For this comparison I took 6 crystals that contain carbon and calculated their densities of states near the Fermi level with PW91, using FLEUR. I used crystal structures that had already been relaxed with PBE. Unlike the other values, the mean atomic mass comes straight from the chemical formula.

| crystal | mean atomic mass (u) | DOS within 0.2 eV of the Fermi level (states/eV per atom) |
|---|---|---|
| Si3Ge2C (P3m1) | 40.25 | 0.113 |
| SiC (NiAs type) | 20.05 | 0.123 |
| SiC (rock salt) | 20.05 | 0.149 |
| Zr2CN (C2/m) | 52.12 | 0.264 |
| HfTaNbC3 (P3m1) | 81.40 | 0.279 |
| Ta3VC4 (C2/m) | 80.23 | 0.429 |

The highest density of states near the Fermi level in the table belongs to Ta3VC4, at 0.429 states/eV per atom, and the lowest to Si3Ge2C, at 0.113 states/eV per atom. I see a general tendency for the mean atomic mass to be higher when the density of states near the Fermi level is higher. It is a tendency, not a law. The rule does not hold for SiC (rock salt) compared with Si3Ge2C. Its density of states near the Fermi level is higher (0.149 states/eV per atom versus 0.113 states/eV per atom), but its mean atomic mass is lower (20.05 u versus 40.25 u). The 3 crystals that contain silicon have a mean density of states near the Fermi level of 0.128 states/eV per atom, the others one of 0.324 states/eV per atom.